For 8 crystals of space group I-4m2 I calculated the band gap and effective electron mass with PBEsol in GPAW with local orbitals. The results are in the table that follows. I derived the mean atomic mass from each formula. It is not an output of the calculations.

| crystal | band gap (eV) | electron mass (mₑ) | mean atomic mass (u) |
|---|---|---|---|
| Al3GaIn4As8 | 0.4 | 0.04 | 75.58 |
| ZnCd2Se3 | 0.6 | 0.06 | 87.85 |
| AlIn2AsP2 | 0.9 | 0.08 | 65.58 |
| BeCd2Te2S | 1.0 | 0.12 | 86.85 |
| BeCd2Se3 | 1.0 | 0.11 | 78.46 |
| MgCd2Te2S | 1.1 | 0.12 | 89.40 |
| MgZn2Se3 | 1.6 | 0.12 | 65.33 |
| Hf2SiSnO8 | 3.4 | 0.54 | 52.65 |

I find the largest effective electron mass for Hf2SiSnO8, 0.54 mₑ, and the smallest effective electron mass for Al3GaIn4As8, 0.04 mₑ. Band gap and effective electron mass broadly move together. Most crystals with a larger band gap also have a larger effective electron mass.